### Crystals of space group P3m1: density, band gap and mean nearest-neighbour distance

For this table we took 16 crystals of space group P3m1 and ran MS2 calculations in GPAW to get their density, band gap and mean nearest-neighbour distance. Mean atomic mass was taken straight from the formula rather than from the calculations.

| crystal | density (g/cm³) | mean atomic mass (u) | band gap (eV) | mean nearest-neighbour distance (Å) |
|---|---|---|---|---|
| Ti2TaCu3 | 8.893 | 77.89 | 0.000 | 2.649 |
| AlGaSbP | 4.186 | 62.36 | 0.000 | 2.454 |
| Ga2SbAs | 5.425 | 84.03 | 0.000 | 2.514 |
| CuPt | 16.080 | 129.31 | 0.000 | 2.577 |
| In3As2P | 5.329 | 87.55 | 0.287 | 2.593 |
| LaAlAsP | 3.990 | 67.95 | 0.506 | 2.553 |
| AlIn3As3P | 4.985 | 78.40 | 0.660 | 2.528 |
| SrGaGeH | 5.013 | 57.75 | 0.668 | 2.135 |
| SiGe5 | 4.849 | 65.21 | 0.731 | 2.428 |
| Al2SbAs | 3.998 | 62.66 | 0.908 | 2.521 |
| AlB2AsP2 | 3.404 | 30.91 | 0.936 | 2.034 |
| Ga3As2P | 4.860 | 65.00 | 1.210 | 2.419 |
| Ga2AsP | 4.669 | 61.34 | 1.256 | 2.403 |
| AlGa2AsP2 | 3.925 | 50.55 | 1.584 | 2.390 |
| Al3As2P | 3.276 | 43.63 | 1.739 | 2.414 |
| MgZnSeS | 3.662 | 50.18 | 2.217 | 2.430 |

On the whole, band gap and mean atomic mass pulled in opposite directions here. Where the band gap was larger, the mean atomic mass was mostly lower. Take AlIn3As3P and AlGaSbP. AlIn3As3P had a larger band gap (0.660 eV vs. 0.000 eV) but a higher mean atomic mass (78.40 u vs. 62.36 u), which went against the trend. Likewise, when we put Ga3As2P next to SrGaGeH, Ga3As2P had the larger band gap at 1.210 eV compared with 0.668 eV, but for mean atomic mass it was the other way round from what the trend suggested, with 65.00 u for Ga3As2P being higher than 57.75 u for SrGaGeH. Among the 3 crystals that contain antimony, the average band gap was 0.303 eV, against 0.907 eV among all the others. In the series Al3As2P 1.739 eV, Ga3As2P 1.210 eV, In3As2P 0.287 eV, where only one element changed down a group, the band gap went down each time.